### Crystals of three elements: Young's modulus and bulk modulus

Table of Young's modulus and bulk modulus for 11 crystals of three elements. The calculations were done in UPET with PET-OMAD-S+D3(BJ).

\begin{tabular}{lrrr}
\hline
crystal & structure & Young's modulus (GPa) & bulk modulus (GPa) \\
\hline
Cd4Se3S & P-43m & 37.51 & 58 \\
Zn2BrN & P3m1 & 37.81 & 58 \\
Cd4SeS3 & P-43m & 40.79 & 63 \\
GaInSb2 & Ima2 & 60.02 & 50 \\
AlIO & Pmmn & 77.42 & 53 \\
Ga3AlN4 & P3m1 & 263.48 & 193 \\
Y5InN6 & C2/m & 269.20 & 170 \\
GaInN2 & R-3m & 270.33 & 203 \\
ZrSi7C8 & Pm & 303.27 & 203 \\
Sc3In2N5 & R-3m & 320.53 & 199 \\
B4As3N & P-43m & 321.46 & 180 \\
\hline
\end{tabular}

Roughly speaking, Young's modulus follows bulk modulus: a higher bulk modulus mostly goes with a higher Young's modulus. Compare GaInN2 with B4As3N: bulk modulus is 203 GPa and 180 GPa, Young's modulus is 270.33 GPa and 321.46 GPa. So GaInN2 has the higher bulk modulus but the lower Young's modulus. Mean bulk modulus: 167 GPa for the 6 crystals that contain nitrogen, 85 GPa for all others.